Calculated Fermi velocity, density of states near the Fermi level and formation energy of crystals that contain niobium

The table lists Fermi velocity, density of states near the Fermi level and formation energy for 10 crystals that contain niobium, calculated with PBE in SIESTA. Mean atomic mass comes from the formula, not from the calculations.

| crystal | mean Fermi velocity (×10⁵ m/s) | DOS within 0.2 eV of the Fermi level (states/eV per atom) | formation energy (eV/atom) | mean atomic mass (u) |
|---|---|---|---|---|
| TiNbN2 (P4/mmm) | 7.667 | 0.487 | −1.56 | 42.20 |
| TiNbCN (R3m) | 6.172 | 0.351 | −1.24 | 41.70 |
| TaNbC2 (P4/mmm) | 8.491 | 0.338 | −0.67 | 74.47 |
| NbAs (WC type) | 3.341 | 0.199 | −0.64 | 83.91 |
| NbAl2Ni (I-4m2) | 2.880 | 0.872 | −0.28 | 51.39 |
| NbMo (CsCl type) | 8.199 | 0.604 | −0.12 | 94.43 |
| TaNbMo2 (P2/m) | 5.909 | 0.682 | −0.09 | 116.44 |
| NbWMo (Fmm2) | 7.558 | 0.504 | −0.06 | 124.23 |
| NbFe3 (Fm-3m) | 3.326 | 0.633 | −0.06 | 65.11 |
| TiTaNb2 (P4mm) | 3.889 | 1.652 | 0.03 | 103.66 |

Of all entries, TiTaNb2 has the highest density of states near the Fermi level (1.652 states/eV per atom) and NbAs the lowest (0.199 states/eV per atom). As density of states near the Fermi level rises, formation energy mostly rises too. Compare NbAl2Ni with NbWMo. With 0.872 states/eV per atom, NbAl2Ni has the higher density of states near the Fermi level (against 0.504 states/eV per atom), yet its formation energy of −0.28 eV/atom is lower than the −0.06 eV/atom of NbWMo. The 3 entries that contain tantalum average 0.891 states/eV per atom in density of states near the Fermi level, against 0.521 states/eV per atom for all other entries.